### Crystals of space group Fd-3m: formation energy, lattice parameter a and band gap on the k-point mesh

For 10 crystals of space group Fd-3m, the formation energy, lattice parameter a and band gap on the k-point mesh were calculated with PBE+U using VASP 6.6.1, and the results are given below. Zero stands for any gap under 0.1 eV. The column for mean atomic mass follows from the formula of each crystal and does not depend on the calculations.

```
crystal    mean atomic mass (u)  formation energy (eV/atom)   a (Å)  gap on the k-point mesh (eV)
Gd2Hf2O7                     71                      -3.988  10.595                          3.47
Gd2Sn2O7                     60                      -2.985  10.593                          2.63
Nb2Mn2O7                     37                      -2.600  10.404                          2.04
Tm2V2O7                      50                      -3.264  10.030                          1.16
Ho2V2O7                      49                      -3.251  10.084                          1.12
Y2V2O7                       36                      -3.245  10.110                          1.11
Tm2Mn2O7                     51                      -2.934   9.938                          1.08
Y2Mn2O7                      36                      -2.905  10.023                          1.02
Ho2Mn2O7                     50                      -2.914   9.996                          1.02
Ta2Co2O6F                    54                      -2.430  10.093                          0.00
```

Crystals with a larger band gap on the k-point mesh mostly have a larger lattice parameter a as well. The tendency does not hold for Tm2Mn2O7 and Ta2Co2O6F. Although the band gap on the k-point mesh of Tm2Mn2O7 is larger (1.08 eV against 0.00 eV), its lattice parameter a is smaller (9.938 Å against 10.093 Å). Among these crystals, the band gap on the k-point mesh is largest for Gd2Hf2O7 (3.47 eV) and smallest for Ta2Co2O6F (0.00 eV).